Computed mean nearest-neighbour distance, density, effective electron mass and effective hole mass for a set of crystals that contain boron

Calculations with AM05 in SIESTA yielded the mean nearest-neighbour distance, density, effective electron mass and effective hole mass of 10 crystals that contain boron, which are listed below.

<table>
<tr><th>crystal</th><th>structure</th><th>mean nearest-neighbour distance (Å)</th><th>density (g/cm³)</th><th>electron mass (mₑ)</th><th>hole mass (mₑ)</th></tr>
<tr><td>RbZn2BBr2O3</td><td>R32</td><td>1.9671</td><td>3.4</td><td>0.44</td><td>2.0</td></tr>
<tr><td>LuBO3</td><td>R-3c</td><td>1.5565</td><td>6.9</td><td>0.47</td><td>1.2</td></tr>
<tr><td>LiBS2</td><td>R3m</td><td>1.9748</td><td>2.3</td><td>0.45</td><td>0.8</td></tr>
<tr><td>GaBN2</td><td>P3m1</td><td>1.6587</td><td>5.2</td><td>0.40</td><td>0.7</td></tr>
<tr><td>Al2GaBN4</td><td>I-42m</td><td>1.7258</td><td>4.2</td><td>0.38</td><td>0.6</td></tr>
<tr><td>Ga2BN3</td><td>R3</td><td>1.7187</td><td>5.6</td><td>0.35</td><td>0.6</td></tr>
<tr><td>GaBN2</td><td>P-4m2</td><td>1.7076</td><td>5.3</td><td>0.45</td><td>0.6</td></tr>
<tr><td>B4PN3</td><td>P-43m</td><td>1.6635</td><td>3.3</td><td>0.34</td><td>0.4</td></tr>
<tr><td>AlBP2</td><td>P-4m2</td><td>2.1222</td><td>2.6</td><td>0.35</td><td>0.4</td></tr>
<tr><td>InBN2</td><td>R3m</td><td>1.7121</td><td>6.0</td><td>0.17</td><td>0.3</td></tr>
</table>

Crystals with a larger mean nearest-neighbour distance tend to have a lower density. Not all crystals follow this pattern. The mean nearest-neighbour distance is larger for Ga2BN3 (1.7187 Å) than for B4PN3 (1.6635 Å), whereas the density of Ga2BN3 (5.6 g/cm³) is higher than that of B4PN3 (3.3 g/cm³). Of all entries, LuBO3 shows the highest density, 6.9 g/cm³, and LiBS2 the lowest, 2.3 g/cm³.